## Worked example: effective electron mass and band gap of crystals of three elements

For 11 crystals of three elements, the effective electron mass and band gap are given in the following table. The values were obtained from calculations with PBE+D3(BJ) in CP2K 2026.2. For the relaxation of the crystal structures, which was done before these calculations, PBEsol had been used.

| crystal | structure | electron mass (mₑ) | band gap (eV) |
|---|---|---|---|
| RbLiF2 | C2/c | 0.540 | 6.53 |
| AlGa3F12 | Im-3m | 0.478 | 4.51 |
| Cs2SiSe3 | C2/m | 1.197 | 2.08 |
| Cs2PbCl6 | Fm-3m | 0.473 | 1.51 |
| CsGaTe2 | C2/c | 0.343 | 1.44 |
| AlInO3 | Cm | 0.263 | 2.06 |
| Al3GaO6 | R3 | 0.378 | 4.79 |
| K2Si2O5 | I4_1/a | 0.523 | 4.54 |
| Ga2InP3 | R3 | 0.116 | 0.96 |
| Si3Ge3N8 | R3 | 0.346 | 2.98 |
| Al2AsP | R3m | 0.319 | 1.40 |

The largest band gap in the table is found for RbLiF2 (6.53 eV), and the smallest band gap for Ga2InP3 (0.96 eV). In general, the band gap tends to be larger where the effective electron mass is larger. This is a tendency, not a strict rule.

The trend does not hold everywhere. Compared with Al3GaO6, Cs2SiSe3 has a larger effective electron mass (1.197 mₑ against 0.378 mₑ), but its band gap is smaller (2.08 eV against 4.79 eV). The table can be split into the 3 crystals that contain caesium and the rest. The mean band gap is 1.68 eV for the first group and 3.47 eV for the second.